### Results for crystals of four elements: mean nearest-neighbour distance and density

I ran optB88-vdW calculations in CP2K for 9 crystals of four elements, and the table gives the resulting mean nearest-neighbour distance and density. The mean atomic mass is not a result of the calculations. It follows directly from the formula.

```
crystal             mean nearest-neighbour distance (Å)  density (g/cm³)  mean atomic mass (u)
KLaTi2O6 (Amm2)                                   2.081             5.06                  37.0
K3NaTe2O8 (P-3m1)                                 2.067             3.52                  37.4
Ca2CdSnF8 (P4mm)                                  2.248             4.20                  38.6
B4Sb2PN (R3m)                                     1.940             4.92                  41.5
Hf2WSiO8 (P3m1)                                   1.778             3.79                  58.1
Zn2CdSeS2 (I-4m2)                                 2.434             4.58                  64.4
KYI2F2 (R3m)                                      2.641             4.19                  70.0
Pb3As4P2Cl4 (P3m1)                                2.439             5.08                  86.5
Ta2Nb2AsP3 (Cm)                                   2.558             8.95                  89.4
```

There is a general tendency for the mean atomic mass to be higher in crystals whose mean nearest-neighbour distance is larger, with some departures. This does not hold for KLaTi2O6 and Hf2WSiO8. Although the mean nearest-neighbour distance of KLaTi2O6 is larger (2.081 Å compared with 1.778 Å), its mean atomic mass is lower (37.0 u compared with 58.1 u). Zn2CdSeS2 and Pb3As4P2Cl4 have nearly the same mean nearest-neighbour distance (2.434 Å and 2.439 Å), but clearly different mean atomic masses (64.4 u and 86.5 u).